The table below holds calculated values of isotopically pure lattice thermal conductivity at 300 K, effective hole mass, minimum optical phonon frequency and maximum zone-centre phonon frequency without LO shift for 7 crystals of space group R-3m that contain nitrogen. All of them come from r2SCAN runs in the unnamed code.

| crystal | lattice thermal conductivity at 300 K, single isotopes (W/(m K)) | hole mass (mₑ) | min. optical phonon at Γ (cm⁻¹) | max. phonon at Γ, no LO shift (cm⁻¹) |
|---|---|---|---|---|
| Si3Ge3N8 | 52 | 0.65 | 152.16 | 905.7 |
| SiGe5N8 | 54 | 0.77 | 156.41 | 877.1 |
| HfGe5N8 | 12 | 0.45 | 84.67 | 857.3 |
| Zr3Ge3N8 | 6 | 0.67 | 102.13 | 844.6 |
| Ge3Sn3N8 | 32 | 0.70 | 134.09 | 818.0 |
| Sc2AlIn2N5 | 8 | 0.65 | 96.35 | 682.8 |
| YSc2In2N5 | 9 | 0.44 | 82.76 | 629.4 |

YSc2In2N5 shows the smallest effective hole mass, 0.44 mₑ, and SiGe5N8 the largest, 0.77 mₑ. The table shows a tendency for the effective hole mass to increase with the minimum optical phonon frequency. Si3Ge3N8 and Zr3Ge3N8 go against this tendency: Si3Ge3N8 has the higher minimum optical phonon frequency (152.16 cm⁻¹ against 102.13 cm⁻¹), yet its effective hole mass is smaller (0.65 mₑ against 0.67 mₑ).